The table lists the mean nearest-neighbour distance, maximum zone-centre phonon frequency without LO shift and density of 14 crystals of four elements, calculated with SevenNet-l3i5 in SevenNet 0.13.0.

```
crystal      structure  mean nearest-neighbour distance (Å)  max. phonon at Γ, no LO shift (cm⁻¹)  density (g/cm³)
Na2LiNbO4        P-6m2                                2.069                                763.23             3.28
Ca3TiAs2C        P-6m2                                2.642                                475.51             3.43
ScVSi2O8         I-4m2                                1.710                                969.68             3.75
Cd2SiSnP4          I-4                                2.379                                424.05             4.29
LaYAl2O6        P2_1/c                                1.866                                836.79             4.66
CaRuSeO2        P4/mmm                                2.256                                521.70             5.14
BaSr2Zr3O9      P4/mmm                                2.274                                751.99             5.39
InBSbP            Pmm2                                2.196                                704.21             5.53
Al5Cu2Ag2Rh         Cm                                2.540                                347.89             6.07
TaPb2BiS6         C2/m                                2.572                                390.75             6.47
Al4NiCu2Ir        Pmm2                                2.522                                345.23             7.70
HfTi2WSi4           Pm                                2.504                                439.68             7.74
Mn2Ni4AuSi        R-3m                                2.411                                332.16             9.50
LaCdCuPt         F-43m                                3.016                                120.25            10.02
```

LaCdCuPt has the highest density in the table, 10.02 g/cm³, and Na2LiNbO4 the lowest, 3.28 g/cm³. In most pairs of crystals, the one with the higher density has the lower maximum zone-centre phonon frequency without LO shift. Compare InBSbP and Cd2SiSnP4: the density is 5.53 g/cm³ against 4.29 g/cm³, so higher for InBSbP, but the maximum zone-centre phonon frequency without LO shift of InBSbP, 704.21 cm⁻¹, is higher than the 424.05 cm⁻¹ of Cd2SiSnP4. The 3 crystals that contain copper average 7.93 g/cm³ in density, the others 5.38 g/cm³.